The values of change in volume per atom and distance to the site's neighbours below were calculated, not measured. They cover 17 point defects in crystals that contain platinum and were obtained with PET-OMat-S in UPET.

| crystal | crystal structure | defect | change in volume (%) | mean distance to neighbours (Å) |
|---|---|---|---|---|
| CoPt | P4/mmm | 6.25% Ir | -0.275 | 2.647 |
| Fe6CoPt | P4/mmm | 8.33% Mn | 0.450 | 2.614 |
| Hg2Pt | P4/mmm | Ni-doped, cell of 24 atoms | -1.376 | 2.816 |
| HgPt2Se3 | P-3m1 | 25% Sb | 0.636 | 2.974 |
| ThPt2 | cubic Laves | Lu-doped, cell of 24 atoms | -0.937 | 3.251 |
| Au3Pt5 | I4/mmm | Pd-doped, cell of 32 atoms | -0.457 | 2.829 |
| GdPtBi | half-Heusler | Sb-doped, cell of 24 atoms | -0.676 | 2.879 |
| PtRhRu2 | P3m1 | 25% Co | -2.032 | 2.663 |
| LaGa2PtIr | Cmme | Au-doped, cell of 30 atoms | 0.497 | 2.627 |
| NiPt3Si4 | Pm | 12.5% Sb | 4.688 | 2.723 |
| Ag3Pt | Cu3Au type | Ir-doped, cell of 32 atoms | -0.160 | 2.876 |
| YPtSb | half-Heusler | 12.5% V | -1.972 | 2.614 |
| TiPt6Si2 | P-6 | Sb-doped, cell of 27 atoms | 2.799 | 2.775 |
| InPt5Si | P4/mmm | C-doped, cell of 28 atoms | -0.674 | 2.473 |
| AuPt | P4/mmm | Zn-doped, cell of 24 atoms | -0.741 | 2.872 |
| LiPt2Sn | P6_3/mmc | Ni-doped, cell of 32 atoms | -0.683 | 3.059 |
| AuPt3 | Cmmm | 16.7% Ag | 1.441 | 2.848 |

The distance to the site's neighbours and the change in volume per atom show no clear relation in this table. Of all entries, Lu-doped ThPt2 has the largest distance to the site's neighbours (3.251 Å). C-doped InPt5Si has the smallest (2.473 Å). Averaged over the 3 crystals that contain silicon, the distance to the site's neighbours is 2.657 Å. The remaining crystals give 2.826 Å.